Below are the change in volume per atom and distance to the site's neighbours of 14 iron-doped crystals. All values come from MACE-MPA-0 calculations run in MACE 0.3.16.

```
crystal     crystal structure                                                               defect  change in volume (%)  mean distance to neighbours (Å)
Si3PbC4                  P3m1                                           Fe-doped, cell of 32 atoms                −0.192                           1.8887
IrRu3O8                  Pmmm                                           Fe-doped, cell of 24 atoms                −0.187                           2.0333
BaSrTi2O6                  Cm                                           Fe-doped, cell of 30 atoms                −0.270                           2.0430
Zn5CdO6                  P3m1                                           Fe-doped, cell of 36 atoms                 0.472                           2.0433
Al2Ga2AsN3               P3m1                                           Fe-doped, cell of 32 atoms                −0.121                           2.0696
GaBP2                   P-4m2                                           Fe-doped, cell of 32 atoms                −2.938                           2.1955
Co3NiSi8                 Pmmm                                           Fe-doped, cell of 24 atoms                 0.009                           2.3312
ThWB4                    Cmmm                                           Fe-doped, cell of 24 atoms                −1.762                           2.4014
MoP                   WC type                                           Fe-doped, cell of 36 atoms                −0.447                           2.4029
InCuSe2                 I-42d                                           Fe-doped, cell of 32 atoms                −1.933                           2.4453
Cr23C6                  Fm-3m                                           Fe-doped, cell of 29 atoms                 0.095                           2.5139
Hf2CoAuSn2                R3m                                           Fe-doped, cell of 24 atoms                 0.196                           2.6393
Ti3MoSi4                 Pmmm  Fe-doped, −1.5% biaxial strain in the (010) plane, cell of 32 atoms                −0.964                           2.6793
MnPt3              Cu3Au type                                           Fe-doped, cell of 32 atoms                −0.029                           2.7667
```

At 2.7667 Å, the distance to the site's neighbours of Fe-doped MnPt3 is the largest in the set, while Fe-doped Si3PbC4 comes lowest with 1.8887 Å. No clear connection between distance to the site's neighbours and change in volume per atom appears in these results. Of the crystals listed, 3 contain oxygen. Their mean distance to the site's neighbours is 2.0399 Å, while the remaining ones average 2.3940 Å.